Volume per atom, formation energy, bulk modulus and density for crystals of space group Cmmm

For 14 crystals of space group Cmmm, the table reports volume per atom, formation energy, bulk modulus and density. All entries come from SevenNet-l3i5 calculations run in SevenNet 0.13.0.

| crystal | volume per atom (Å³) | formation energy (eV/atom) | bulk modulus (GPa) | density (g/cm³) |
|---|---|---|---|---|
| Na6BrCl5 | 23.81 | -1.8085 | 23.3 | 2.297 |
| Na7InO4 | 17.46 | -0.9920 | 27.3 | 2.693 |
| RbKFe4As4 | 20.50 | -0.3281 | 48.3 | 5.247 |
| Sr4MgZnN4 | 19.97 | -0.5501 | 58.0 | 4.127 |
| LiInO2 | 13.88 | -1.6738 | 69.6 | 4.598 |
| CaCdF4 | 16.21 | -3.0866 | 70.4 | 3.900 |
| Zn2SeO | 18.20 | -0.9399 | 70.5 | 5.149 |
| NbBiN2Cl2 | 19.19 | -0.4152 | 100.7 | 5.779 |
| ThLaPt4Si4 | 18.37 | -1.0480 | 143.8 | 11.425 |
| LaNi2Pt3 | 17.32 | -0.6338 | 151.3 | 13.449 |
| Mg3ZnO4 | 9.79 | -2.3534 | 151.9 | 4.288 |
| AlCu2Pt | 13.60 | -0.3494 | 152.1 | 10.656 |
| TiMo | 16.10 | -0.1587 | 172.8 | 7.418 |
| TaNb3O8 | 12.25 | -2.4632 | 233.2 | 6.638 |

Values of bulk modulus range from 23.3 GPa for Na6BrCl5 up to 233.2 GPa for TaNb3O8. Across the table, density mostly increases along with bulk modulus, so a higher bulk modulus tends to mean a higher density. Consider TaNb3O8 and LaNi2Pt3. Although the bulk modulus of TaNb3O8 is higher (233.2 GPa against 151.3 GPa), its density is lower: 6.638 g/cm³ against 13.449 g/cm³. Also against the trend: CaCdF4 has a higher bulk modulus than RbKFe4As4 (70.4 GPa vs. 48.3 GPa) but a lower density (3.900 g/cm³ vs. 5.247 g/cm³). Whether every one of these crystals can be made is not shown by calculations like these, and some exist only on paper.